We calculated the maximum shift of a host atom and outward shift of the neighbours of 12 germanium vacancies with GFN1-xTB, using tblite. The values are collected below.

\begin{tabular}{lrrrr}
\hline
crystal & crystal structure & defect & max. shift of a host atom (Å) & mean outward shift of neighbours (Å) \\
\hline
SiGe & R3m & Ge vacancy (next to 1 Ge and 3 Si), +0.5\% biaxial strain in the (0001) plane, cell of 31 atoms & 0.573 & -0.397 \\
Si2Ge3Sn & P3m1 & Ge vacancy (next to 4 Si), cell of 23 atoms & 2.321 & -0.647 \\
Ge & R-3 & Ge vacancy (site 1 of 2), cell of 31 atoms & 0.765 & 0.133 \\
Si3Ge7 & R3m & Ge vacancy (site 1 of 7), cell of 39 atoms & 2.600 & -0.674 \\
SiGe3 & Cm & Ge vacancy (site 1 of 9), cell of 35 atoms & 0.167 & -0.084 \\
Si7Ge3 & C2 & Ge vacancy (site 2 of 2), cell of 39 atoms & 0.591 & -0.448 \\
Si4Ge2SnC3 & P3m1 & Ge vacancy (3-fold site), cell of 29 atoms & 0.515 & -0.496 \\
Si7Ge7Sn2 & C2 & Ge vacancy (site 4 of 4), cell of 31 atoms & 1.652 & -0.505 \\
Ge11Sn5 & Pmm2 & Ge vacancy (site 4 of 7), cell of 31 atoms & 0.885 & -0.597 \\
SiGe2Sn & Pm & Ge vacancy (site 6 of 6), cell of 23 atoms & 0.634 & -0.321 \\
Si3Ge5Sn2 & R3m & Ge vacancy (site 5 of 5), cell of 29 atoms & 2.072 & -0.496 \\
Si2Ge3C3 & P3m1 & Ge vacancy (site 2 of 3), cell of 31 atoms & 0.491 & -0.402 \\
\hline
\end{tabular}

There is a general tendency for the maximum shift of a host atom to be smaller in crystals where the outward shift of the neighbours is larger. An exception appears with the Ge vacancy in Ge, whose outward shift of the neighbours of 0.133 Å exceeds that of the Ge vacancy in Si4Ge2SnC3 (-0.496 Å). Its maximum shift of a host atom, 0.765 Å, is nevertheless larger than that of the Ge vacancy in Si4Ge2SnC3, 0.515 Å.